Crystals of space group P2_1/m and their minimum direct gap and formation energy

We ran PBEsol calculations in Quantum ESPRESSO on 14 crystals of space group P2_1/m, and what you see in the table are the resulting minimum direct gap and formation energy. The mean atomic mass isn't something we calculated. It follows directly from the formula.

| crystal | minimum direct gap (eV) | mean atomic mass (u) | formation energy (eV/atom) |
|---|---|---|---|
| Sc2InN3 | 1.294 | 41.1 | -1.324 |
| HfSi2N4 | 2.269 | 41.5 | -1.272 |
| ZrTiSe4 | 0.190 | 75.8 | -1.153 |
| KClO3 | 5.386 | 24.5 | -0.846 |
| ZrSi2N4 | 1.881 | 29.1 | -1.233 |
| Cs2HfS3 | 1.494 | 90.1 | -1.501 |
| RbClO3 | 5.470 | 33.8 | -0.847 |
| TaVS5 | 0.858 | 56.0 | -0.593 |
| HfTiSe4 | 0.263 | 90.4 | -1.127 |
| NaClO3 | 5.111 | 21.3 | -0.759 |
| BaSrI2F2 | 4.017 | 86.1 | -2.926 |
| ZrSiO4 | 4.285 | 30.6 | -3.059 |
| Si2PbN4 | 0.979 | 45.6 | -0.376 |
| KIO3 | 3.052 | 42.8 | -1.035 |

Among these crystals, RbClO3 has the largest minimum direct gap, 5.470 eV, while ZrTiSe4 has the smallest, 0.190 eV. There's a tendency here in the other direction. Where the minimum direct gap is larger, the mean atomic mass is usually lower. Not every crystal fits, though. BaSrI2F2 has a minimum direct gap of 4.017 eV against 1.294 eV for Sc2InN3, but its mean atomic mass, at 86.1 u, is higher than the 41.1 u of Sc2InN3. Take NaClO3 5.111 eV, KClO3 5.386 eV, RbClO3 5.470 eV. Only one element changes, down the group, and the minimum direct gap climbs step by step. The 3 crystals that contain chlorine have a mean minimum direct gap of 5.322 eV, and the rest have one of 1.871 eV.